## Computed net spin moments per atom of crystals of three elements

This table gives the net spin moments per atom of 10 crystals of three elements. The values are results of calculations with LDA+U in VASP 6.6.1. Before these calculations, all structures were relaxed with PBE. The mean atomic mass in the table was not computed. It is fixed by the chemical formula.

```
crystal  structure  mean atomic mass (u)  net moment per atom (μB)
GdGeSn       I-4m2                116.20                      2.39
MnHgSe2         Cm                103.37                      0.00
SrEu3O4      Pm-3m                 75.94                      2.62
NaMnAs      P4/nmm                 50.95                      0.00
CrCuS2         R3m                 44.92                      0.75
ZnCoO2        P3m1                 39.08                      0.75
YMnO3     P6_3/mmc                 38.37                      0.80
HfV3O8          Pm                 38.28                      0.25
TiCoO3         R-3                 30.96                      0.60
TiVO4           Pc                 27.13                      0.17
```

In this table, the mean atomic mass and the net spin moment per atom show no clear relation. Of the crystals listed, 3 contain manganese. Their mean net spin moment per atom is 0.27 μB. The mean for the remainder is 1.08 μB.